**Band gap and volume per atom of crystals that contain zinc**

Below are the band gap and volume per atom of 19 crystals that contain zinc. They come from LDA calculations in CP2K. The column for mean atomic mass is derived from the formula rather than calculated. The results do not establish that all these crystals can be prepared. A number of them are known only in theory.

\begin{tabular}{lrrr}
\hline
crystal & band gap (eV) & mean atomic mass (u) & volume per atom (Å³) \\
\hline
Mg2ZnO3 (I4/mmm) & 2.3 & 27 & 9.3 \\
Zn3Al2Si3N8 (Pm) & 2.3 & 28 & 10.1 \\
ZnSiN2 (R3m) & 1.0 & 30 & 10.2 \\
Zn3Si2GeN6 (C2/m) & 1.6 & 34 & 8.7 \\
Zn4SO3 (P-43m) & 0.4 & 43 & 13.1 \\
ZnCd2F6 (Immm) & 2.8 & 45 & 11.8 \\
ZnNi3C (Pm-3m) & 0.0 & 51 & 10.0 \\
Zn5Al3 (F222) & 0.0 & 51 & 14.5 \\
Zn4SeS3 (P-43m) & 1.8 & 55 & 19.4 \\
Zn5CdP4 (P-42m) & 0.0 & 56 & 18.2 \\
Zn2SeO (P-4m2) & 0.0 & 56 & 16.0 \\
Mg3Zn2Se5 (I4/mmm) & 0.0 & 60 & 19.3 \\
ZnSnP2 (P-4m2) & 0.5 & 62 & 21.6 \\
MgZnSe2 (P4/mmm) & 0.0 & 62 & 19.0 \\
Zn2SnSeS2 (Imm2) & 0.0 & 65 & 18.7 \\
Zn2CdHgS4 (P3m1) & 0.6 & 72 & 21.5 \\
Zn3Te2Se (C2/m) & 0.0 & 88 & 20.9 \\
ZnCdHgSe3 (Imm2) & 0.0 & 103 & 25.7 \\
Zn2InHg (F-43m) & 0.0 & 112 & 19.3 \\
\hline
\end{tabular}

ZnCdHgSe3 has the largest volume per atom, 25.7 Å³. Zn3Si2GeN6 has the smallest volume per atom, 8.7 Å³. Mean atomic mass and volume per atom mostly rise together. A higher mean atomic mass usually comes with a larger volume per atom. An exception is Zn2InHg. Its mean atomic mass of 112 u is higher than the 62 u of ZnSnP2. Its volume per atom of 19.3 Å³ is smaller than the 21.6 Å³ of ZnSnP2. The 3 crystals that contain silicon have a mean volume per atom of 9.7 Å³. The others have a mean of 17.4 Å³.